**Calculated change in volume per atom and maximum gap near the Fermi level for point defects in crystals that contain nitrogen**

Here are 12 point defects in crystals that contain nitrogen. For each one we give the change in volume per atom and maximum gap near the Fermi level, calculated with PBE+D3(BJ) in VASP 6.6.1.

| crystal | crystal structure | defect | change in volume (%) | max. gap near the Fermi level (eV) |
|---|---|---|---|---|
| AlN | rock salt | S-doped, cell of 32 atoms | 6.30 | 3.308 |
| AlBPN | P-6m2 | 8.33% Ti, +1.5% biaxial strain in the (0001) plane | -2.20 | 0.624 |
| SrSnNCl | R3m | 25% Tl | -1.77 | 0.255 |
| AsPN2F4 | Cm | O-doped, cell of 24 atoms | 2.37 | 2.551 |
| Ge5SnN8 | R-3m | S-doped, cell of 28 atoms | 5.06 | 0.793 |
| BN | I-4m2 | 25% Si, −2% biaxial strain in the (001) plane | 7.65 | 3.097 |
| ZrNCl | R-3m | Se-doped, cell of 24 atoms | 0.70 | 1.539 |
| AlBN2 | Cm | 16.7% Zn | 5.70 | 3.023 |
| Si3N4 | P6_3/m | 12.5% C | 2.58 | 2.526 |
| Ge3N4 | P6_3/m | O-doped, cell of 28 atoms | 2.05 | 1.315 |
| LiH2N | P4_2/ncm | 6.25% Mn | 3.24 | 1.193 |
| ZnSiN2 | R3m | Ga-doped, +0.8% biaxial strain in the (0001) plane, cell of 28 atoms | -0.37 | 0.833 |

Of all crystals here, S-doped AlN has the largest maximum gap near the Fermi level: 3.308 eV. SrSnNCl with 25% Tl has the smallest maximum gap near the Fermi level: 0.255 eV. Crystals with a larger maximum gap near the Fermi level tend to have a larger change in volume per atom as well.

Compare Se-doped ZrNCl with S-doped Ge5SnN8. The maximum gap near the Fermi level is 1.539 eV for Se-doped ZrNCl and 0.793 eV for S-doped Ge5SnN8. By the tendency, you would expect the opposite of what we find: the change in volume per atom of Se-doped ZrNCl is smaller, 0.70 % against 5.06 %. Also look at O-doped AsPN2F4 and LiH2N with 6.25% Mn. With 2.551 eV, O-doped AsPN2F4 has a larger maximum gap near the Fermi level than LiH2N with 6.25% Mn, which has 1.193 eV. The change in volume per atom does not follow. It is 2.37 % for O-doped AsPN2F4 and 3.24 % for LiH2N with 6.25% Mn. So the change in volume per atom of O-doped AsPN2F4 is smaller.